Tabulated density and minimum optical phonon frequency for crystals of space group P4_2/mnm

Here we turn to 6 crystals of space group P4_2/mnm. Their density and minimum optical phonon frequency, as listed in the table, come from calculations with r2SCAN+D3(BJ) performed in the unnamed code.

| crystal | density (g/cm³) | min. optical phonon at Γ (cm⁻¹) |
|---|---|---|
| Se | 4.748 | -43 |
| O | 1.480 | -39 |
| TiO2 | 4.284 | 87 |
| ZrO2 | 5.337 | 111 |
| SnO2 | 6.949 | 113 |
| BeO | 2.952 | 186 |

Ordering the crystals by minimum optical phonon frequency does not bring any clear order into their values of density. The highest minimum optical phonon frequency in the table, 186 cm⁻¹, belongs to BeO, whereas Se has the lowest, -43 cm⁻¹.

A word on reading the phonon table is in order. Any frequency listed with a negative sign is in fact imaginary, and its presence means that the structure, as given, is not stable.